Results for point defects in crystals that contain tellurium: maximum gap near the Fermi level and maximum atomic spin moment

The table below lists the maximum gap near the Fermi level and maximum atomic spin moment of 18 point defects in crystals that contain tellurium, calculated with r2SCAN in VASP 6.6.1. Structural relaxation was carried out separately, using PBE, before the properties were calculated.

```
crystal      crystal structure                                                                         defect  max. gap near the Fermi level (eV)  max. spin moment of an atom (μB)
Cd5HgTe4Se2               P3m1                                                     Bi-doped, cell of 36 atoms                                 0.2                              0.34
Ga2CdTe4                   I-4                              Te-on-Ga antisite (site 2 of 2), cell of 35 atoms                                 0.4                              0.22
Li3SbTe4                 P-43m                                            Te-on-Sb antisite, cell of 32 atoms                                 0.5                              0.13
ZnGa2Te4                   I-4                                     Ga vacancy (site 2 of 2), cell of 34 atoms                                 0.5                              0.26
Bi2Sb2Te3S3                  –                                              Ti-doped, sheet, cell of 20 atoms                                 0.8                              0.80
BiSbTe2Se                    –                                              Pb-doped, sheet, cell of 20 atoms                                 0.8                              0.09
Zn4TeSe3                 P-43m                                                     In-doped, cell of 32 atoms                                 1.0                              0.21
TeO2                  P4_32_12                                                      P-doped, cell of 24 atoms                                 1.0                              0.34
Sr2NiTeO6                 I4/m                                               H interstitial, cell of 31 atoms                                 1.0                              1.59
MgTe                  wurtzite  Mg-on-Te antisite, −0.5% biaxial strain in the (0001) plane, cell of 36 atoms                                 1.2                              0.08
Cs2Na2TeS                 P4mm                                                     Sb-doped, cell of 24 atoms                                 1.4                              0.29
Li2GeTeO6                   R3                                                   Ge vacancy, cell of 39 atoms                                 1.7                              0.54
Be4TeO7                  F-43m                                                   Be vacancy, cell of 47 atoms                                 1.7                              0.28
KAlTeSe                   Fmmm                                                     Pb-doped, cell of 32 atoms                                 1.7                              0.14
Li2ZrTeO6                   R3                                                   Zr vacancy, cell of 39 atoms                                 2.1                              0.58
CsRbTeBr6                F-43m                                                   Rb vacancy, cell of 35 atoms                                 2.2                              0.03
KLiTe                   P4/nmm              As-doped, −1% biaxial strain in the (001) plane, cell of 24 atoms                                 2.6                              0.30
Na2Te             antifluorite                                                   Na vacancy, cell of 23 atoms                                 2.6                              0.12
```

The H interstitial in Sr2NiTeO6 tops the table for maximum atomic spin moment with 1.59 μB, while the Rb vacancy in CsRbTeBr6 comes last with 0.03 μB. Sorting by maximum gap near the Fermi level does not bring the maximum atomic spin moment into any recognisable order. For the 5 entries that contain oxygen, the mean maximum atomic spin moment comes to 0.67 μB. For all other entries it is 0.23 μB.